The values in the table were not taken from experiment but calculated with PBE in GPAW 26.7.0: they gave the density of states near the Fermi level, volume per atom and density of 14 crystals of space group P3m1.

```
crystal     DOS within 0.2 eV of the Fermi level (states/eV per atom)  volume per atom (Å³)  density (g/cm³)
TaMoCN                                                          0.280                 10.78            11.67
ZrHfCN                                                          0.319                 12.40             9.90
AlNiCu                                                          0.547                 12.59             6.56
NbVC                                                            0.573                 12.60             6.85
AlCoPt                                                          0.920                 13.60            11.44
CoPdPt                                                          1.101                 14.23            14.02
NiAg2Pt                                                         0.987                 15.58            12.51
Hf3Al2WC2                                                       0.305                 15.76            10.50
Al3NiAg                                                         0.201                 15.90             5.17
ZrWGe                                                           0.536                 18.88            10.20
CuAuSnSb                                                        0.433                 21.84             9.52
Si2Pb                                                           0.096                 26.94             5.41
Ge3Pb                                                           0.194                 28.29             6.24
GaIn2SbAs2                                                      0.074                 29.61             5.34
```

At one end of the range stood CoPdPt, with a density of states near the Fermi level of 1.101 states/eV per atom, the highest density of states near the Fermi level in the table. At the other end stood GaIn2SbAs2, with 0.074 states/eV per atom. As a rule, though not without exceptions, the crystals with the higher density were also those with the higher density of states near the Fermi level. For TaMoCN compared with NbVC, the tendency was reversed. The density was 11.67 g/cm³ against 6.85 g/cm³, while the density of states near the Fermi level was 0.280 states/eV per atom against 0.573 states/eV per atom, so TaMoCN had the higher density and still the lower density of states near the Fermi level. We split the table into the 3 crystals that contain platinum and the others. The mean density of states near the Fermi level was 1.003 states/eV per atom for the first group and 0.323 states/eV per atom for the second. As is usual for PBE, the volumes were probably slightly too large and the densities slightly too low.